Overview of density and volume per atom for crystals that contain holmium

For 9 crystals that contain holmium we calculated the density and volume per atom with PBE in VASP, and the results are in the table below. The mean atomic mass in the table comes straight from the formula, not from the calculations.

| crystal | structure | density (g/cm³) | mean atomic mass (u) | volume per atom (Å³) |
|---|---|---|---|---|
| Ho4S | P3m1 | 6.0 | 138 | 38.19 |
| Ho3N | ReO3 type | 7.7 | 127 | 27.41 |
| Ho2Sb2N | I4/mmm | 7.9 | 117 | 24.73 |
| Ho3N | Cmmm | 6.7 | 127 | 31.55 |
| HoNb2As3 | I4/mmm | 6.5 | 96 | 24.36 |
| Ho3RuP | Pm-3m | 7.7 | 125 | 26.90 |
| HoTeI | P-6m2 | 7.5 | 140 | 31.16 |
| Ho2O | I4/mmm | 7.8 | 115 | 24.53 |
| CsHoCu | P4/mmm | 5.4 | 120 | 37.30 |

There is a rough trend that the mean atomic mass is higher where the volume per atom is larger. CsHoCu and Ho3N (ReO3 type) do not follow this. The volume per atom of CsHoCu is larger (37.30 Å³ versus 27.41 Å³), but its mean atomic mass of 120 u is lower than the 127 u of Ho3N (ReO3 type). The largest volume per atom in the table belongs to Ho4S (38.19 Å³), the smallest volume per atom to HoNb2As3 (24.36 Å³).